Calculations with PBEsol in VASP 6.6.1 gave elastic constant C33, elastic constant C12, elastic constant C13 and estimated Vickers hardness for 9 crystals that contain antimony. The table collects the results.

| crystal | C33 (GPa) | C12 (GPa) | C13 (GPa) | estimated Vickers hardness (GPa) |
|---|---|---|---|---|
| B3SbAs2 (I-4m2) | 244.6 | 24.9 | 69 | 16.4 |
| Al2SbP (P-4m2) | 99.6 | 28.9 | 51 | 5.4 |
| In2BSb2As (I-4m2) | 98.4 | 42.1 | 45 | 3.9 |
| InBSb2 (P3m1) | 133.8 | 37.1 | 45 | 3.3 |
| Al2GaSb2As (I-4m2) | 85.9 | 24.4 | 43 | 4.9 |
| Al4SbAs2P (R3m) | 136.5 | 43.3 | 37 | 5.6 |
| Al4SbAs3 (P3m1) | 136.5 | 45.1 | 34 | 5.2 |
| GaIn4Sb2P3 (R3m) | 107.3 | 39.5 | 33 | 3.7 |
| Ga6Sb2AsP3 (P3m1) | 140.8 | 39.6 | 33 | 6.1 |

Where the estimated Vickers hardness is higher, the elastic constant C33 is usually higher too. One exception is Al2GaSb2As. Its estimated Vickers hardness of 4.9 GPa exceeds the 3.3 GPa of InBSb2. Its elastic constant C33, 85.9 GPa, is nevertheless lower than the 133.8 GPa of InBSb2. The 3 crystals that contain indium have a mean estimated Vickers hardness of 3.6 GPa. For the others the mean is 7.3 GPa.